# Computed maximum atomic spin moment and maximum gap near the Fermi level for point defects in crystals that contain germanium

We calculated the maximum atomic spin moment and maximum gap near the Fermi level of 9 point defects in crystals that contain germanium with rSCAN, using VASP 6.6.1, and collected the results in the table below. The crystal structures were relaxed beforehand with PBEsol.

| crystal | crystal structure | defect | max. spin moment of an atom (μB) | max. gap near the Fermi level (eV) |
|---|---|---|---|---|
| Ge3N4 | P6_3/m | In-doped, cell of 28 atoms | 0.19 | 1.94 |
| SiGe2SnO8 | C2 | Al-doped, cell of 24 atoms | 0.28 | 3.34 |
| SiGe5N8 | Pm | Ge vacancy (site 4 of 5), cell of 27 atoms | 0.79 | 1.67 |
| Si2Ge3SnN8 | Pm | Ga-doped, cell of 28 atoms | 0.24 | 2.22 |
| Si2GeN4 | Imma | Ge vacancy, cell of 27 atoms | 0.45 | 0.75 |
| GeSnO4 | Pmn2_1 | Sn vacancy, cell of 23 atoms | 0.64 | 0.88 |
| CrGeTe3 | – | Al-doped, sheet, cell of 30 atoms | 3.24 | 0.71 |
| LiTaGeO5 | C2/c | Bi-doped, cell of 32 atoms | 0.21 | 2.51 |
| GeO2 | P3_221 | Ge vacancy, cell of 26 atoms | 0.87 | 1.62 |

Al-doped CrGeTe3 has the largest maximum atomic spin moment in the table, at 3.24 μB. In-doped Ge3N4 has the smallest maximum atomic spin moment, at 0.19 μB. As a rule, a larger maximum atomic spin moment comes with a smaller maximum gap near the Fermi level here, with some exceptions. Compare Al-doped SiGe2SnO8 and In-doped Ge3N4. The maximum atomic spin moment is 0.28 μB for Al-doped SiGe2SnO8 and 0.19 μB for In-doped Ge3N4, so Al-doped SiGe2SnO8 has the larger maximum atomic spin moment. Still, its maximum gap near the Fermi level of 3.34 eV is larger than the 1.94 eV of In-doped Ge3N4.